Survey of point defects in crystals that contain zinc: distance to the site's neighbours and maximum gap near the Fermi level

Each of the 13 point defects in crystals that contain zinc in the table has its distance to the site's neighbours and maximum gap near the Fermi level from a calculation with PBEsol, run in VASP.

| crystal | crystal structure | defect | mean distance to neighbours (Å) | max. gap near the Fermi level (eV) |
|---|---|---|---|---|
| Zn5CdS6 | R3m | 5% Al | 2.2969 | 1.7 |
| MgZn2O3 | R3 | 16.7% Cl | 2.4519 | 1.5 |
| ZnSnO3 | R-3 | 25% In | 2.2163 | 0.9 |
| ZnCdSeS | Pmm2 | Ag-doped, cell of 32 atoms | 2.5192 | 0.8 |
| MgZnHgTe3 | Imm2 | 6.67% Cl | 2.9594 | 0.8 |
| ZnCd4Se5 | I-4m2 | 10% P | 2.4994 | 0.5 |
| ZnHgS2 | P3m1 | 11.1% Ga | 2.3030 | 0.5 |
| Zn2Sn2AsP3 | C2 | 8.33% S, −1% biaxial strain in the (010) plane | 2.5078 | 0.4 |
| ZnCd7Se8 | P3m1 | Al-doped, cell of 48 atoms | 2.4303 | 0.3 |
| Zn3HgTe4 | Amm2 | 12.5% Sb | 2.6326 | 0.3 |
| MgZn2CdO4 | Pm | 6.25% N | 2.0561 | 0.3 |
| Cu2ZnSnSe4 | I-4 | Pb-doped, cell of 32 atoms | 2.7074 | 0.3 |
| ZnO | wurtzite | 25% N | 1.9582 | 0.2 |

The maximum gap near the Fermi level ranges from 0.2 eV for ZnO with 25% N to 1.7 eV for Zn5CdS6 with 5% Al. Knowing the distance to the site's neighbours of a crystal here says little about its maximum gap near the Fermi level. Nearly the same distance to the site's neighbours does not mean the same maximum gap near the Fermi level, as MgZn2O3 with 16.7% Cl (2.4519 Å, 1.5 eV) and Al-doped ZnCd7Se8 (2.4303 Å, 0.3 eV) show.